This table holds calculated values for 16 crystals that contain molybdenum. It gives their band gaps. LDA in the unnamed plane-wave code was used. The calculations do not give the mean atomic mass. The formula does.

\begin{tabular}{lrrr}
\hline
crystal & structure & band gap (eV) & mean atomic mass (u) \\
\hline
TiMoB4 & P6/mmm & 0.00 & 31.18 \\
CaMoO4 & I4\_1/a & 3.35 & 33.34 \\
SrMoO4 & I4\_1/a & 3.71 & 41.26 \\
MoSi2 & I4/mmm & 0.00 & 50.71 \\
MoS2 & R3m & 0.74 & 53.36 \\
MoS2 & P-3m1 & 0.85 & 53.36 \\
MoS2 & R-3m & 0.00 & 53.36 \\
Mo3Si & Pm-3n & 0.00 & 78.98 \\
MoSe2 & P6\_3/mmc & 0.75 & 84.63 \\
MoSe2 & R3m & 0.79 & 84.63 \\
Mo3Se4 & R-3 & 0.00 & 86.25 \\
MoI2 & Cmce & 1.66 & 116.58 \\
MoTe2 & P-6m2 & 0.83 & 117.05 \\
MoTe2 & P-3m1 & 0.73 & 117.05 \\
MoTe2 & P2\_1/m & 0.00 & 117.05 \\
PtMo & Pmma & 0.00 & 145.52 \\
\hline
\end{tabular}

MoS2 (R3m) and MoTe2 (P-3m1) have nearly the same band gap, 0.74 eV and 0.73 eV. Their mean atomic mass differs clearly: 53.36 u against 117.05 u. No clear tendency connects the band gap with the mean atomic mass in these crystals.